Calculated lattice parameter a and formation energy of crystals of space group P3m1 that contain carbon

Below are the lattice parameter a and formation energy of 8 crystals of space group P3m1 that contain carbon. The values come from PBE calculations done in SIESTA, not from measurement. Unlike the other columns, the mean atomic mass is simply worked out from the formula.

| crystal | mean atomic mass (u) | a (Å) | formation energy (eV/atom) |
|---|---|---|---|
| Zr2Ge3Pb4C3 | 105 | 3.6084 | 0.591 |
| Si5SnC6 | 28 | 3.1923 | 0.040 |
| ZrSi5C6 | 25 | 3.1737 | -0.129 |
| VSi5C6 | 22 | 3.1141 | -0.130 |
| TaW3CN3 | 98 | 2.9183 | -0.482 |
| NbW3CN3 | 87 | 2.9194 | -0.486 |
| VW3CN3 | 82 | 2.8711 | -0.497 |
| TaNbVC3 | 60 | 3.1158 | -0.592 |

At the top of the range in lattice parameter a sits Zr2Ge3Pb4C3 with 3.6084 Å, and at the bottom VW3CN3 with 2.8711 Å. As a rule, the formation energy tends to be higher where the lattice parameter a is larger.

An example that does not fit is TaNbVC3, whose lattice parameter a (3.1158 Å) is larger than that of TaW3CN3 (2.9183 Å), although its formation energy (-0.592 eV/atom) is lower than that of TaW3CN3 (-0.482 eV/atom). For VW3CN3 2.8711 Å, NbW3CN3 2.9194 Å, TaW3CN3 2.9183 Å, where one element moves down a group, the lattice parameter a shows no steady trend. Averaged over the 3 crystals that contain tungsten, the lattice parameter a is 2.9029 Å. For the rest it is 3.2409 Å.